**Calculated mean nearest-neighbour distance and ionisation energy of films that contain copper**

Listed here are 16 films that contain copper together with their mean nearest-neighbour distance and ionisation energy. The calculations used PBEsol as implemented in VASP.

| crystal | crystal structure | film | mean nearest-neighbour distance (Å) | ionisation energy (eV) |
|---|---|---|---|---|
| SrCuSb(11-20) | P6_3/mmc | 6.7 Å | 2.7388 | 3.85 |
| Li3Cu2I5(110) | – | 10 Å, Cu at the surface | 2.7113 | 5.73 |
| AlCuTe2(11-20) | P3m1 | 8.5 Å | 2.5688 | 5.21 |
| InCuSe2(110) | I-42d | 8.1 Å | 2.4032 | 5.05 |
| LaCuTeO(100) | P4/nmm | 6.2 Å | 2.3966 | 3.08 |
| LiCuBr2(100) | Pmn2_1 | 8.0 Å | 2.3888 | 5.18 |
| CuAsS(100) | Pnma | 11.3 Å | 2.2388 | 4.36 |
| YCuSO(11-20) | R3m | 9.5 Å | 2.1481 | 4.16 |
| GaCu2BS4(100) | I-4 | 5.1 Å | 2.0000 | 5.61 |
| Cu2NCl(100) | C2 | 4.7 Å | 1.9550 | 6.36 |
| LaCuO2(11-20) | R-3m | 3.8 Å | 1.8870 | 4.12 |
| YCuO2(11-20) | R-3m | 7.0 Å | 1.8866 | 3.99 |
| TaCuO3(11-20) | R-3c | 7.8 Å | 1.8788 | 5.71 |
| CuScO2(11-20) | P6_3/mmc | 4.8 Å | 1.8710 | 4.18 |
| GaCuO2(11-20) | P6_3/mmc | 5.9 Å | 1.8484 | 4.96 |
| AlInCu2O4(010) | C2/m | 4.6 Å | 1.8446 | 4.75 |

The highest ionisation energy in the table belongs to Cu2NCl(100), at 6.36 eV, and the lowest to LaCuTeO(100), at 3.08 eV. Across these crystals, knowing the ionisation energy says little about the mean nearest-neighbour distance. The ionisation energy barely separates Li3Cu2I5(110) (5.73 eV) from TaCuO3(11-20) (5.71 eV), whereas the mean nearest-neighbour distance does: 2.7113 Å against 1.8788 Å. The 8 crystals that contain oxygen have a mean ionisation energy of 4.37 eV, the others one of 5.17 eV.